Here I report calculated band gap and density for 15 crystals that contain sulfur. All values come from PBEsol calculations carried out in VASP.

| crystal | structure | band gap (eV) | density (g/cm³) |
|---|---|---|---|
| WMoSn2S8 | Pmm2 | 0.000 | 5.499 |
| Cd5Te4S | Imm2 | 0.464 | 5.715 |
| Li3BiS3 | R3c | 2.494 | 4.063 |
| GaCuHg2S4 | Ama2 | 0.000 | 6.387 |
| Sn7Se5S2 | C2/m | 0.000 | 5.984 |
| CsRbSCl6 | P4/nmm | 2.201 | 3.079 |
| La4SeS3 | Pm-3m | 0.000 | 6.028 |
| Cs3CuS | P6_3/mmc | 1.725 | 3.242 |
| Ga3InS6 | P1 | 1.778 | 3.869 |
| GeSnSe2S2 | C2 | 1.537 | 4.223 |
| Na3LiS4 | P3m1 | 1.190 | 2.079 |
| Cu3S4 | Fd-3m | 0.000 | 4.745 |
| RbNaS3 | Cmc2_1 | 1.229 | 2.522 |
| Tl2CS | R-3m | 0.000 | 10.086 |
| Mg3Hg3Se4S2 | Cm | 0.405 | 5.544 |

As a rule, though not without exceptions, the crystals with a larger band gap are those whose density is lower. Compare Li3BiS3 and Na3LiS4. The band gap of Li3BiS3 is larger (2.494 eV against 1.190 eV), but its density is higher (4.063 g/cm³ against 2.079 g/cm³), contrary to the tendency.